Calculations with r2SCAN, run in VASP, provide the net spin moments per atom of the 13 crystals that contain lutetium in the table below. Before these calculations, the crystal structures were relaxed with PBEsol. The mean atomic mass in the table follows from the formula rather than from the calculations.

| crystal | mean atomic mass (u) | net moment per atom (μB) |
|---|---|---|
| LuNi5 (P6/mmm) | 78 | 0.291 |
| LuMn6Sn6 (P6/mmm) | 94 | 1.071 |
| CeLuMgGe2 (Cmmm) | 97 | 0.159 |
| LuScMn2O6 (P-3m1) | 43 | 0.800 |
| CeLu2H9 (P-3m1) | 42 | 0.086 |
| LuVHg (I4mm) | 142 | 1.332 |
| Ba2LuRuO6 (Fm-3m) | 65 | 0.300 |
| LaLuFe2O6 (R32) | 52 | 0.863 |
| GdLuO3 (P3m1) | 76 | 1.400 |
| LuMn2Sb2 (P-3m1) | 106 | 0.000 |
| LuZnFeO4 (R3m) | 51 | 0.695 |
| LuFe2 (cubic Laves) | 96 | 1.190 |
| LuMn2AlAs (I4mm) | 77 | 0.949 |

The data give no clear link between the net spin moment per atom and the mean atomic mass. These calculations leave open whether every crystal here can be made. Some of them exist only on paper.